The densities of states near the Fermi level of crystals of three elements

Using Quantum ESPRESSO with PBEsol, the densities of states near the Fermi level were calculated for 10 crystals of three elements, and the results are gathered in the table. Only the mean atomic mass is not computed here. It is fixed by the formula of each crystal.

| crystal | structure | DOS within 0.2 eV of the Fermi level (states/eV per atom) | mean atomic mass (u) |
|---|---|---|---|
| TiWO4 | P-4m2 | 1.1 | 49 |
| Ni3PtMo4 | P4/mmm | 0.9 | 94 |
| FeOs2Sn | Heusler | 0.9 | 139 |
| TaCoW2 | F-43m | 0.8 | 152 |
| NiPb2N2 | I4/mmm | 0.8 | 100 |
| Re3Sb2S3 | P-62m | 0.6 | 112 |
| HfTiAg | I4mm | 0.5 | 111 |
| TaWMo | Amm2 | 0.5 | 154 |
| GeSb2Se4 | R-3m | 0.3 | 90 |
| Sc3NiC4 | Immm | 0.3 | 30 |

The mean atomic mass does not follow the density of states near the Fermi level in any clear way across this set.